Results table: minimum direct gaps of crystals of space group Fm-3m

For 7 crystals of space group Fm-3m, the minimum direct gaps were calculated in FLEUR MaX-R8.1 at the WC level and are listed below. All geometries come from an earlier relaxation with PBE. No calculation is behind the mean atomic mass. It is fixed by the formula.

```
crystal,minimum direct gap (eV),mean atomic mass (u)
KNaZn2F6,3.44,30.68
Ba2YBiO6,1.91,66.85
Sr2TiSnO6,3.09,43.78
Rb2PtBr6,1.26,93.94
Rb2SeBr6,1.99,81.04
SrPb2TeO6,2.06,72.56
Ba2TaAlO6,3.57,57.86
```

Of all entries, Ba2TaAlO6 has the largest minimum direct gap at 3.57 eV, while Rb2PtBr6 has the smallest at 1.26 eV. By and large, mean atomic mass decreases as minimum direct gap increases across these crystals. Against the tendency, Rb2SeBr6 shows a larger minimum direct gap than Ba2YBiO6 (1.99 eV vs. 1.91 eV), while its mean atomic mass is higher (81.04 u vs. 66.85 u).